Crystals that contain germanium: Poisson's ratio, longitudinal speed of sound and Young's modulus

Each of the 14 crystals that contain germanium in the table was calculated with SevenNet-0+D3(BJ) using SevenNet, and the columns give their Poisson's ratio, longitudinal speed of sound and Young's modulus.

| crystal | structure | Poisson's ratio | longitudinal speed of sound (km/s) | Young's modulus (GPa) |
|---|---|---|---|---|
| Si6GeC7 | R3m | 0.2650 | 10.15 | 305.45 |
| SiGeSn2O8 | Pmmm | 0.2930 | 7.62 | 266.55 |
| Li4Si3GeO10 | P1 | 0.2640 | 6.88 | 104.52 |
| YScSiGeO7 | P1 | 0.3280 | 6.87 | 131.43 |
| HfGeO4 | Cmmm | 0.2855 | 6.74 | 276.73 |
| Mg2HfGeO6 | R3 | 0.2857 | 6.43 | 196.62 |
| ZrHfGe2O8 | C222 | 0.3671 | 6.34 | 137.25 |
| ZnCdSiGeO6 | R3 | 0.3570 | 6.17 | 138.08 |
| SiGe3N4O2 | P1 | 0.1930 | 6.14 | 142.26 |
| Cd2SiGeO6 | R3 | 0.3598 | 6.05 | 138.40 |
| HfGeO4 | C2/m | 0.3905 | 5.32 | 95.68 |
| In2Cd3GeO8 | Cm | 0.4014 | 4.71 | 67.35 |
| SrCa2Ga3Ge3H3 | R3 | 0.3509 | 3.97 | 46.12 |
| Sr2CaGa3Ge3H3 | R3 | 0.3479 | 3.73 | 43.33 |

As a rule, though not always, a crystal with a higher Young's modulus also has a higher longitudinal speed of sound. SiGe3N4O2 and Li4Si3GeO10 go against this trend. SiGe3N4O2 has the higher Young's modulus of the two (142.26 GPa against 104.52 GPa), yet its longitudinal speed of sound, 6.14 km/s, is lower than that of Li4Si3GeO10, 6.88 km/s. Another case of this kind is Cd2SiGeO6 compared with YScSiGeO7. Although the Young's modulus of Cd2SiGeO6 (138.40 GPa) is higher than that of YScSiGeO7 (131.43 GPa), the longitudinal speed of sound of Cd2SiGeO6 (6.05 km/s) is lower than that of YScSiGeO7 (6.87 km/s). The Young's modulus ranges from 43.33 GPa for Sr2CaGa3Ge3H3 to 305.45 GPa for Si6GeC7.